This table brings together 16 crystals of 5 elements and their transverse speed of sound, elastic constant C12 and elastic constant C33. The numbers come from PET-OMat-S calculations run in UPET. We did not calculate the mean atomic mass. It is simply worked out from the chemical formula.

| crystal | structure | transverse speed of sound (km/s) | C12 (GPa) | mean atomic mass (u) | C33 (GPa) |
|---|---|---|---|---|---|
| ZrHfAlAsTe2 | P-4m2 | 2.59 | 68 | 104 | 107.96 |
| Hf2TaNbC2N2 | R3m | 3.49 | 161 | 85 | 433.15 |
| Ti2NbVCr2N6 | P-3m1 | 4.49 | 161 | 36 | 364.85 |
| CdCuAgSnSe4 | I-4 | 1.70 | 44 | 90 | 59.87 |
| LiCdAgSiSe4 | I-4 | 1.88 | 36 | 71 | 50.66 |
| BaCaWMoO8 | I-4 | 2.14 | 46 | 49 | 86.21 |
| Cu4SeC4S3N4 | R3m | 2.42 | 27 | 33 | 202.82 |
| MgCdGePbO6 | R3 | 2.97 | 108 | 51 | 200.13 |
| Ta2Nb3WC3N3 | P31m | 3.69 | 215 | 75 | 556.96 |
| Al4In2BiAs4P | P3m1 | 2.41 | 36 | 73 | 106.82 |
| Mn2CoCuGeSn | P-6m2 | 2.04 | 120 | 71 | 173.79 |
| AlGaCu2Rh2Ru2 | P4mm | 2.72 | 177 | 79 | 234.90 |
| ZrHf2TiC2N2 | P3m1 | 3.67 | 134 | 69 | 445.97 |
| Zn3Cd3TeSe3S2 | P31m | 1.98 | 38 | 80 | 96.35 |
| Ti2Al2Ni2CuRu | P4mm | 3.04 | 124 | 54 | 197.01 |
| LiFe3Co3Si2Ge2 | R3m | 3.30 | 120 | 50 | 301.21 |

The elastic constant C33 and the transverse speed of sound mostly go up together in this table: a higher elastic constant C33 usually comes with a higher transverse speed of sound. Cu4SeC4S3N4 goes against this: its elastic constant C33 is higher than that of Ti2Al2Ni2CuRu (202.82 GPa against 197.01 GPa), yet its transverse speed of sound is lower (2.42 km/s against 3.04 km/s).

The mean elastic constant C33 is 451.65 GPa among the 3 crystals that contain niobium, compared with 174.13 GPa among the rest. Looking down the elastic constant C33 column, the largest value belongs to Ta2Nb3WC3N3 (556.96 GPa) and the smallest to LiCdAgSiSe4 (50.66 GPa).